### Computed density and minimum optical phonon frequency of crystals that contain yttrium

The table lists density and minimum optical phonon frequency for 9 crystals that contain yttrium, all calculated with PET-MAD-S 1.6 in UPET.

| crystal | density (g/cm³) | min. optical phonon at Γ (cm⁻¹) |
|---|---|---|
| Y2AlInN4 (I-4m2) | 6.107 | -302.10 |
| YAl2InN4 (I-4m2) | 5.827 | -300.28 |
| YSc2Al2N5 (I4mm) | 4.480 | -183.60 |
| Y3AlP4 (Pm-3m) | 3.954 | -157.11 |
| YTl2AuCl6 (Fm-3m) | 5.036 | -69.18 |
| NaY2Zn8In (Pmm2) | 6.231 | 38.07 |
| YSc2N3 (P4/mmm) | 4.877 | 111.52 |
| YSc4N5 (R-3m) | 4.721 | 117.11 |
| YSc2InN4 (I-4m2) | 5.777 | 149.34 |

The highest density was found for NaY2Zn8In, at 6.231 g/cm³. The lowest density was that of Y3AlP4, at 3.954 g/cm³. Across these crystals, the density showed no clear dependence on the minimum optical phonon frequency. Averaged over the 4 crystals that contain indium, the density was 5.986 g/cm³. For the rest it was 4.614 g/cm³. Imaginary phonon frequencies were listed in the table as negative numbers. Any such entry meant that the structure was not stable as it stood.